Computed elastic constant C13, density and elastic constant C11: crystals of space group P-3m1

This table holds calculated elastic constant C13, density and elastic constant C11 of 9 crystals of space group P-3m1. Method: PBEsol, program: VASP.

```
crystal    C13 (GPa)  density (g/cm³)  C11 (GPa)
BaSi2           35.1              4.3        117
Cd3P2           46.3              6.4         98
Ge3SeS2         47.2              5.0        136
GaAg2BiO4       92.1              7.9        123
Gd2O3           99.6              8.7        246
GaCu2BiO4      115.4              7.1        118
GaAu2BiO4      126.1             10.6        122
Ta3Cu2         141.3             13.7        205
TaMo2C2N       254.0             10.9        586
```

A higher density is mostly found in crystals whose elastic constant C13 is higher. An exception: Ge3SeS2 has a higher elastic constant C13 than Cd3P2 (47.2 GPa against 46.3 GPa), while its density is lower (5.0 g/cm³ against 6.4 g/cm³). TaMo2C2N has the highest elastic constant C13 in the table, 254.0 GPa, and BaSi2 the lowest, 35.1 GPa.